This section records the maximum gap near the Fermi level and maximum atomic spin moment calculated for 10 point defects in crystals that contain oxygen. All values came from vdW-DF2 calculations carried out in SIESTA. Prior to these calculations, PBE had been used to relax the crystal structures.

\begin{tabular}{lrrrr}
\hline
crystal & crystal structure & defect & max. gap near the Fermi level (eV) & max. spin moment of an atom (μB) \\
\hline
TiSiO4 & P2 & Sb-doped, cell of 36 atoms & 2.1 & 0.333 \\
ZnCdO2 & P3m1 & Cd vacancy, cell of 35 atoms & 0.2 & 0.360 \\
Y2SiGeO7 & Cm & Cl-doped, cell of 33 atoms & 1.9 & 0.385 \\
Mg2ZnCdO4 & P4mm & Cu-doped, cell of 32 atoms & 0.4 & 0.510 \\
LaYNb2O8 & C2 & N-doped, cell of 24 atoms & 2.3 & 0.706 \\
HfTiO4 & Cm & 6.25\% N & 1.7 & 0.717 \\
V2ZnO6 & C2 & H interstitial, cell of 37 atoms & 2.0 & 0.912 \\
Li2NbSbO6 & R-3 & Sb vacancy, cell of 39 atoms & 1.4 & 0.972 \\
NaMnO2 & P2/c & O interstitial, cell of 33 atoms & 1.4 & 3.421 \\
BiFeO3 & R3c & Cd-doped, cell of 30 atoms & 0.3 & 3.834 \\
\hline
\end{tabular}

The values did not reveal any clear connection between the maximum atomic spin moment and the maximum gap near the Fermi level. Of the crystals in the table, Cd-doped BiFeO3 had the largest maximum atomic spin moment, at 3.834 μB, and Sb-doped TiSiO4 the smallest, at 0.333 μB.